Fermi velocity and density of states near the Fermi level in crystals of space group P2/m

For 13 crystals of space group P2/m, the Fermi velocity and density of states near the Fermi level were calculated with PBEsol using FLEUR MaX-R8.1, and the results are collected in the following table. Structural relaxation was done separately, with PBE, before the properties were calculated. While the other quantities were calculated, the mean atomic mass is obtained simply from the formula.

| crystal | mean atomic mass (u) | mean Fermi velocity (×10⁵ m/s) | DOS within 0.2 eV of the Fermi level (states/eV per atom) |
|---|---|---|---|
| Ag3Pt | 129.7 | 7.924 | 0.35 |
| W3Mo | 161.9 | 7.209 | 0.50 |
| Cu3Pt | 96.4 | 6.127 | 0.41 |
| NiPtMo2 | 111.4 | 4.416 | 1.04 |
| TiTaAg2 | 111.1 | 3.844 | 0.83 |
| AlCoCu2 | 53.3 | 3.757 | 0.57 |
| Ti2RuMo | 73.2 | 3.576 | 1.09 |
| Ti2SiGe | 49.1 | 3.355 | 0.60 |
| Ti2FeMo | 61.9 | 3.061 | 1.15 |
| CoCu2Ag | 73.5 | 2.898 | 0.86 |
| TiTaAl2 | 70.7 | 2.847 | 0.90 |
| Ni3Pt | 92.8 | 2.647 | 1.44 |
| MnFe3 | 55.6 | 2.523 | 1.07 |

Crystals with a higher Fermi velocity tend to have a lower density of states near the Fermi level, although the relation is not strict. A case that does not fit is that of NiPtMo2 and Ti2SiGe. The Fermi velocity is 4.416 ×10⁵ m/s for NiPtMo2 and 3.355 ×10⁵ m/s for Ti2SiGe, and the density of states near the Fermi level is 1.04 states/eV per atom and 0.60 states/eV per atom, so the crystal with the higher Fermi velocity here has the higher density of states near the Fermi level. Among the crystals in the table, Ni3Pt has the highest density of states near the Fermi level, at 1.44 states/eV per atom, and Ag3Pt the lowest, at 0.35 states/eV per atom.